Results for elemental crystals: volume per atom and density

This entry records the volume per atom and density of 20 elemental crystals. The values came from PBEsol+D3(BJ) calculations run in VASP.

| crystal | structure | volume per atom (Å³) | density (g/cm³) |
|---|---|---|---|
| Pb | bcc | 28.13 | 12.23 |
| Ir | fcc | 13.79 | 23.15 |
| Mo | P6/mmm | 15.86 | 10.05 |
| Zn | bcc | 13.63 | 7.96 |
| Rh | diamond | 19.63 | 8.71 |
| Te | R-3m | 29.65 | 7.15 |
| Al | fcc | 15.56 | 2.88 |
| C | diamond | 5.57 | 3.58 |
| As | P2_1 | 20.05 | 6.21 |
| C | R-3m | 8.55 | 2.33 |
| Li | P4_132 | 19.91 | 0.58 |
| Ag | hcp | 15.96 | 11.22 |
| Pt | fcc | 14.61 | 22.17 |
| Bi | R-3m | 32.54 | 10.66 |
| As | Pm-3m | 18.78 | 6.62 |
| Cd | fcc | 19.87 | 9.39 |
| Cl | Cmce | 24.01 | 2.45 |
| Be | bcc | 7.42 | 2.02 |
| Ge | bcc | 17.39 | 6.93 |
| Li | fcc | 18.32 | 0.63 |

No clear tendency linked the density to the volume per atom among these crystals. Density is mean atomic mass over volume per atom. In units of u and Å³ this ratio, multiplied by 1.6605, gives the density in g/cm³. The density of Ir (23.15 g/cm³) differed clearly from that of Zn (7.96 g/cm³), even though their volume per atom was nearly equal (13.79 Å³ and 13.63 Å³).